### Results for point defects in crystals that contain oxygen: outward shift of the neighbours and maximum gap near the Fermi level

Each of the 18 point defects in crystals that contain oxygen below was calculated with PBEsol in the unnamed plane-wave code, and the table gives the resulting outward shift of the neighbours and maximum gap near the Fermi level.

```
crystal     crystal structure                                               defect  mean outward shift of neighbours (Å)  max. gap near the Fermi level (eV)
K6MnO4                 P6_3mc                         Mn vacancy, cell of 43 atoms                                   0.4                                 0.3
Ca2Ti2MnO8               C2/m           O vacancy (next to 2 Ti), cell of 25 atoms                                   0.3                                 1.2
MgZnO2                  P-4m2                         Zn vacancy, cell of 31 atoms                                   0.2                                 2.1
AlGa3O6                    Cm                         Al vacancy, cell of 39 atoms                                   0.2                                 2.4
ZrTiPb2O6                Pmm2                         Pb vacancy, cell of 29 atoms                                   0.2                                 1.6
ZrTi2Pb3O9               Pmm2                         Ti vacancy, cell of 29 atoms                                   0.2                                 1.7
ScFeO3                    R32                         Sc vacancy, cell of 39 atoms                                   0.2                                 0.4
Ba2CaWO6                 I4/m                  Ba-on-Ca antisite, cell of 40 atoms                                   0.1                                 2.8
YNbGe2O8                  I-4           Ge vacancy (site 1 of 2), cell of 23 atoms                                   0.1                                 2.5
MgTiO3                      –           Mg-on-Ti antisite, sheet, cell of 30 atoms                                   0.1                                 3.2
Sc2O3                    Ia-3                          O vacancy, cell of 39 atoms                                   0.0                                 3.0
Li2NiO2                  Immm                          O vacancy, cell of 44 atoms                                   0.0                                 0.5
Mg5Zn2O7                 C2/m  O vacancy (next to 5 Mg and 1 Zn), cell of 55 atoms                                   0.0                                 2.1
AlGaO3                     Cm           O vacancy (next to 3 Al), cell of 29 atoms                                   0.0                                 1.9
Ba2TaBiO6                 R-3                          O vacancy, cell of 39 atoms                                  -0.1                                 1.4
GaInO3                    R32                  Ga-on-In antisite, cell of 40 atoms                                  -0.1                                 1.6
Si3GeO8                    C2           Si vacancy (site 2 of 2), cell of 47 atoms                                  -0.1                                 3.1
In2Ag3BiO6               C2/m            O vacancy (site 2 of 2), cell of 35 atoms                                  -0.2                                 1.0
```

The largest maximum gap near the Fermi level in the set belongs to the Mg-on-Ti antisite in MgTiO3 at 3.2 eV, the smallest to the Mn vacancy in K6MnO4 at 0.3 eV. The maximum gaps near the Fermi level do not follow the outward shifts of the neighbours in any clear way in these data.